For 14 crystals that contain lead, the table gives the net spin moments per atom obtained from r2SCAN calculations in VASP 6.6.1. All calculations start from structures previously relaxed with PBE. The column of mean atomic mass needs no calculation, since it follows from the formula.

| crystal | net moment per atom (μB) | mean atomic mass (u) |
|---|---|---|
| LiTiPbH6 (F-43m) | 0.09 | 29.8 |
| CaZrRuPbO6 (F-43m) | 0.20 | 53.6 |
| Sr2RuPbO6 (I4/m) | 0.25 | 58.0 |
| HfFe2PbO6 (R32) | 1.00 | 59.3 |
| Mn6GePbC2 (P4/mmm) | 1.64 | 63.3 |
| BaRu2PbO6 (I-42m) | 0.42 | 64.3 |
| BaRu2PbO6 (Imm2) | 0.40 | 64.3 |
| TiNbPb2O6 (P4/mmm) | 0.07 | 65.1 |
| ZrFePb2O6 (Fm-3m) | 0.20 | 65.7 |
| NbRuPb2O6 (P4/mmm) | 0.11 | 70.4 |
| MnPbS3 (P6_3mc) | 0.61 | 71.7 |
| ZnCo4Pb (P-6m2) | 1.08 | 84.7 |
| VPbAsN (P3m1) | 0.32 | 86.8 |
| RuPbSe4 (Cmmm) | 0.00 | 104.0 |

The largest net spin moment per atom in the table belongs to Mn6GePbC2 (1.64 μB), the smallest to RuPbSe4 (0.00 μB). Between the mean atomic mass and the net spin moment per atom, no clear relation can be seen in these results. Mn6GePbC2 and BaRu2PbO6 (I-42m) have nearly the same mean atomic mass (63.3 u and 64.3 u) but clearly different net spin moments per atom: 1.64 μB and 0.42 μB.

Calculations of this kind do not show whether all of these crystals can be made, and some exist only on paper.